We calculated the mean nearest-neighbour distances of 13 crystals that contain aluminium with PBE+U, using VASP, and collected the results in the table below. The column for mean atomic mass followed from the composition alone and did not depend on the calculations.

| crystal | structure | mean nearest-neighbour distance (Å) | mean atomic mass (u) |
|---|---|---|---|
| AlFe2O4 | spinel | 1.89 | 29.0 |
| ScAlCu2O4 | P-3m1 | 1.89 | 32.9 |
| CrAlO3 | R3c | 1.90 | 25.4 |
| Al2CuO4 | spinel | 1.93 | 25.9 |
| Al4CdCuO8 | F-43m | 1.95 | 29.4 |
| BaTiAl2O6 | R32 | 1.95 | 33.5 |
| Al2InCuO4 | P-6m2 | 1.96 | 37.0 |
| CdAl2O4 | spinel | 1.99 | 32.9 |
| BaHfAl2O6 | R32 | 2.01 | 46.6 |
| BaAl2SnO6 | R32 | 2.01 | 40.6 |
| La2AlFeO6 | Fm-3m | 2.07 | 45.7 |
| ScAlIn2O4 | P-3m1 | 2.10 | 45.7 |
| YAl2 | cubic Laves | 2.94 | 47.6 |

In general, a larger mean nearest-neighbour distance went together with a higher mean atomic mass, although not in every case. The tendency did not hold for Al2CuO4 compared with ScAlCu2O4: with a larger mean nearest-neighbour distance (1.93 Å against 1.89 Å), Al2CuO4 had a lower mean atomic mass, 25.9 u against 32.9 u. A close match in mean nearest-neighbour distance between Al2CuO4 (1.93 Å) and Al2InCuO4 (1.96 Å) was not reflected in the mean atomic mass, which was 25.9 u and 37.0 u, respectively.

It should be kept in mind that such calculations did not determine whether each of these crystals can be made, as some are purely hypothetical.